This table gives calculated lattice parameter a and density for 6 crystals with the rock-salt structure. The method is r2SCAN, and the calculations were done in VASP 6.6.1. The mean atomic mass is given for reference. It is derived from the formula, not computed.

```
crystal   a (Å)  density (g/cm³)  mean atomic mass (u)
HfSi     5.3404              9.0                103.29
GaSb     5.7457              6.7                 95.74
GaP      5.1154              5.0                 50.35
GaAs     5.3295              6.3                 72.32
HCl      4.5358              2.6                 18.23
GaN      4.2248              7.4                 41.87
```

The lattice parameter a ranges from 4.2248 Å for GaN to 5.7457 Å for GaSb. The mean atomic mass mostly follows the lattice parameter a. A larger lattice parameter a usually comes with a higher mean atomic mass. Compare GaSb with HfSi. With 5.7457 Å against 5.3404 Å, GaSb has the larger lattice parameter a. Its mean atomic mass, however, is lower, at 95.74 u against 103.29 u. Replacing one element by the next one down its group raises the lattice parameter a each time: GaN 4.2248 Å, GaP 5.1154 Å, GaAs 5.3295 Å, GaSb 5.7457 Å.